Each row gives one of 13 films with (010) faces, with the mean nearest-neighbour distance, minimum direct gap and ionisation energy calculated with LDA in SIESTA.

| crystal | crystal structure | film | mean nearest-neighbour distance (Å) | minimum direct gap (eV) | ionisation energy (eV) |
|---|---|---|---|---|---|
| KClO3(010) | – | 11 Å, O at the surface | 1.7406 | 4.72 | 6.85 |
| TaVO5(010) | P2_1/m | 7.4 Å | 1.7698 | 1.71 | 6.75 |
| Zr3Si3Br2N6F4(010) | – | 7 Å, Br at the surface | 1.8180 | 2.80 | 5.81 |
| SrW2O6(010) | C2/m | 8.8 Å | 1.9143 | 1.63 | 5.97 |
| Zr2HfO6(010) | – | 8 Å, Hf at the surface | 1.9981 | 2.32 | 4.01 |
| ZrO2(010) | – | 8 Å, Zr at the surface | 2.0095 | 2.42 | 3.80 |
| Zr2SnO6(010) | – | 8 Å, Sn at the surface | 2.0194 | 1.63 | 6.02 |
| Cd2SnO4(010) | Pbam | 10.0 Å | 2.1038 | 0.74 | 6.17 |
| K2PdO2(010) | Immm | 10.5 Å | 2.1988 | 0.58 | 2.10 |
| Zn2SeS(010) | Pmc2_1 | 6.8 Å | 2.3269 | 2.01 | 5.94 |
| Zn2CdHg3Te6(010) | Cm | 20.1 Å | 2.6792 | 0.82 | 5.08 |
| Pb2TeS(010) | – | 8 Å, S at the surface | 2.9470 | 0.58 | 4.94 |
| PbTe(010) | – | 8 Å, Te at the surface | 3.0768 | 0.54 | 4.90 |

- The largest minimum direct gap is found for KClO3(010) and the smallest for PbTe(010), with 4.72 eV and 0.54 eV.
- In most cases, a crystal with a larger minimum direct gap has a smaller mean nearest-neighbour distance.
- ZrO2(010) runs against this: its minimum direct gap is larger than that of TaVO5(010) (2.42 eV against 1.71 eV), yet its mean nearest-neighbour distance is larger (2.0095 Å against 1.7698 Å).
- A further exception: Zn2SeS(010) has a larger minimum direct gap than SrW2O6(010) (2.01 eV against 1.63 eV), while the mean nearest-neighbour distance of Zn2SeS(010) (2.3269 Å) is larger than that of SrW2O6(010) (1.9143 Å).